Given: the formation energy, mean nearest-neighbour distance and density of 8 crystals that contain iodine, as calculated with PBEsol in VASP 6.6.1.

| crystal | structure | formation energy (eV/atom) | mean nearest-neighbour distance (Å) | density (g/cm³) |
|---|---|---|---|---|
| Au2IO3 | R-3m | 0.020 | 2.2013 | 9.3 |
| CsRbTiI3Br3 | C2 | -1.485 | 2.8689 | 4.5 |
| TlPI4 | Cmmm | -0.344 | 2.8535 | 5.3 |
| BiSI | Pnma | -0.533 | 2.8084 | 6.8 |
| Rb2WI3Cl3 | R3m | -1.095 | 2.7610 | 4.6 |
| Ba2IN | R-3m | -1.161 | 3.0079 | 5.6 |
| CsRb3I4 | Pm-3m | -1.650 | 3.7014 | 3.7 |
| KGeI2Br | P4/mmm | -1.003 | 3.0366 | 4.1 |

Crystals with a higher density mostly have a smaller mean nearest-neighbour distance. Ba2IN breaks this tendency: its density is higher than that of Rb2WI3Cl3 (5.6 g/cm³ against 4.6 g/cm³), yet its mean nearest-neighbour distance is larger (3.0079 Å against 2.7610 Å).

For the 3 crystals that contain rubidium, the mean density is 4.3 g/cm³. For the rest it is 6.2 g/cm³. Of these, Au2IO3 has the highest density (9.3 g/cm³) and CsRb3I4 the lowest density (3.7 g/cm³). These results say nothing about whether each crystal can be made. Some exist only on paper.